# Volume per atom and density of states near the Fermi level of crystals that contain tellurium

We ran PBE+D3(BJ) calculations in VASP for 10 crystals that contain tellurium. The table shows the resulting volume per atom and density of states near the Fermi level.

| crystal | structure | volume per atom (Å³) | DOS within 0.2 eV of the Fermi level (states/eV per atom) |
|---|---|---|---|
| HfTeS | P3m1 | 25.12 | 0.2 |
| LaTe3 | Cmcm | 31.13 | 0.2 |
| ZrSnTe2Se2 | P2/m | 28.64 | 0.4 |
| Sb2Te | P4/nmm | 27.81 | 0.5 |
| NbPt2Te5Se | P3m1 | 24.28 | 0.6 |
| NbTe2 | CdI2 type | 25.01 | 0.6 |
| VInTe2Se2 | P-6m2 | 23.89 | 0.6 |
| Fe4Te3S | Amm2 | 19.34 | 0.7 |
| Cr4Te3Se | P4mm | 20.32 | 0.8 |
| TaNbTe2Se2 | P3m1 | 23.52 | 0.9 |

As a rule, a larger volume per atom comes with a lower density of states near the Fermi level. There may be exceptions. Take TaNbTe2Se2 and Fe4Te3S. The volume per atom of TaNbTe2Se2 is larger (23.52 Å³ vs. 19.34 Å³), but its density of states near the Fermi level is higher (0.9 states/eV per atom vs. 0.7 states/eV per atom). This goes against the trend. The volume per atom of HfTeS is 25.12 Å³. That of NbTe2 is 25.01 Å³, almost the same. Still, their density of states near the Fermi level values differ clearly: 0.2 states/eV per atom and 0.6 states/eV per atom.